Table of linear thermal expansion coefficient at 300 K, Grüneisen parameter, Poisson's ratio and elastic constant C12 for crystals of three elements

Here are 12 crystals of three elements with their linear thermal expansion coefficient at 300 K, Grüneisen parameter, Poisson's ratio and elastic constant C12, calculated with PET-OMAD-S using UPET.

```
crystal,structure,linear thermal expansion at 300 K (×10⁻⁶/K),Grüneisen parameter at 300 K,Poisson's ratio,C12 (GPa)
ScInAu2,Heusler,16.5,2.53,0.38,102
MgAgSb,half-Heusler,20.0,2.10,0.39,58
KMgP,P4/nmm,22.4,1.29,0.23,10
HfSiS,P4/nmm,7.7,1.39,0.24,97
ScAlAg2,Heusler,16.9,2.16,0.36,89
Sc3ZrN4,Pm-3m,6.4,1.45,0.17,83
Zn3Te2S,I-4m2,10.0,1.05,0.29,22
BaAgAs,P-6m2,16.9,1.60,0.27,41
SrFe2P2,I4/mmm,11.1,1.18,0.24,62
ZrPdSi,half-Heusler,9.1,1.92,0.33,111
GaInAs2,R3m,5.3,0.59,0.28,37
Sc3PbC,Pm-3m,9.3,1.38,0.18,36
```

On the whole, the Grüneisen parameter rises with the elastic constant C12 in this table. HfSiS and MgAgSb go the other way. The elastic constant C12 is 97 GPa for HfSiS and 58 GPa for MgAgSb, so higher for HfSiS, but the Grüneisen parameter of HfSiS is smaller, 1.39 against 2.10. GaInAs2 and KMgP are another exception: GaInAs2 has the higher elastic constant C12 (37 GPa against 10 GPa), yet its Grüneisen parameter is smaller than that of KMgP (0.59 against 1.29). ZrPdSi has the highest elastic constant C12 in the table, at 111 GPa, and KMgP the lowest, at 10 GPa.